# Point defects in crystals that contain gold, change in volume per atom and distance to the site's neighbours

This page lists the change in volume per atom and distance to the site's neighbours of 10 point defects in crystals that contain gold. I calculated all values with PET-OMat-S in UPET 0.3.1.

| crystal | crystal structure | defect | change in volume (%) | mean distance to neighbours (Å) |
|---|---|---|---|---|
| Mg2Au3 | P-3m1 | 25% Pb | 4.46 | 3.2152 |
| AuO | P2_1/c | S-doped, cell of 32 atoms | 2.36 | 2.2879 |
| Cu7Ag2Au3 | P-4m2 | 14.3% Mn | 1.81 | 2.7936 |
| AuSn | NiAs type | 12.5% Y | 1.64 | 2.9738 |
| Cu2AuSn3 | Cm | 8.33% Pb | 0.70 | 2.8765 |
| TiAu4 | I4/m | Nb-doped, cell of 30 atoms | 0.55 | 2.9038 |
| Na5AuSO2 | P4/mmm | Zn-doped, cell of 36 atoms | -0.12 | 1.8061 |
| CuAu3Sn4 | P-3m1 | As-doped, cell of 32 atoms | -0.67 | 2.8015 |
| In7Au4Sn | P-43m | Mg-doped, cell of 24 atoms | -0.76 | 2.8377 |
| Au | fcc | 3.7% Co | -1.09 | 2.8838 |

Change in volume per atom does not follow distance to the site's neighbours in any obvious way in these data. With almost equal distances to the site's neighbours, 2.7936 Å for Cu7Ag2Au3 with 14.3% Mn and 2.8377 Å for Mg-doped In7Au4Sn, the two still differ clearly in change in volume per atom: 1.81 % against -0.76 %. Change in volume per atom ranges from -1.09 % for Au with 3.7% Co up to 4.46 % for Mg2Au3 with 25% Pb.